## Data on sodium vacancies in crystals that contain oxygen: defect formation energy, maximum gap near the Fermi level and maximum atomic spin moment

Each of the 14 sodium vacancies in crystals that contain oxygen below appears with its defect formation energy, maximum gap near the Fermi level and maximum atomic spin moment, computed with PBEsol in Quantum ESPRESSO.

```
crystal     crystal structure                                      defect  defect formation energy (eV)  max. gap near the Fermi level (eV)  max. spin moment of an atom (μB)
NaSbO3                    R-3                Na vacancy, cell of 39 atoms                          5.30                               2.792                              0.09
NaNbO3                    R-3                Na vacancy, cell of 39 atoms                          5.13                               4.039                              0.09
NaLiTaNbO6                 R3                Na vacancy, cell of 39 atoms                          4.49                               3.029                              0.07
NaTi2BiO6                  R3                Na vacancy, cell of 39 atoms                          4.45                               2.321                              0.15
Na2SiO3                Cmc2_1                Na vacancy, cell of 35 atoms                          4.27                               3.986                              0.12
Cs2NaAsO4              P2_1/m                Na vacancy, cell of 31 atoms                          4.16                               3.859                              0.11
NaInO2                   R-3m                Na vacancy, cell of 27 atoms                          4.12                               2.120                              0.09
Na5ReO6                  C2/m  Na vacancy (site 2 of 3), cell of 35 atoms                          3.73                               2.159                              0.26
Na4SiO4                   P-1  Na vacancy (site 1 of 4), cell of 35 atoms                          3.63                               3.375                              0.11
Na2LiN3O6                Imm2                Na vacancy, cell of 23 atoms                          3.62                               1.538                              0.14
Na3SbO3                 I-43m                Na vacancy, cell of 27 atoms                          3.21                               2.614                              0.08
Na3ClO                  Pm-3m                Na vacancy, cell of 34 atoms                          2.69                               2.193                              0.31
NaRhO2                   R-3m                Na vacancy, cell of 27 atoms                          1.97                               1.212                              0.08
NaMnO2                    P-1                Na vacancy, cell of 23 atoms                          1.61                               0.585                              3.05
```

On the whole, the defect formation energy follows the maximum gap near the Fermi level, with a larger maximum gap near the Fermi level usually accompanied by a higher defect formation energy. One case against the tendency: the Na vacancy in Na2SiO3, with a larger maximum gap near the Fermi level than the Na vacancy in NaSbO3 (3.986 eV against 2.792 eV), has a defect formation energy of 4.27 eV, which is lower than the 5.30 eV of the Na vacancy in NaSbO3. The defect formation energy ranges from 1.61 eV for the Na vacancy in NaMnO2 to 5.30 eV for the Na vacancy in NaSbO3. Defect energies refer to neutral defects, with atoms exchanged with the pure elements.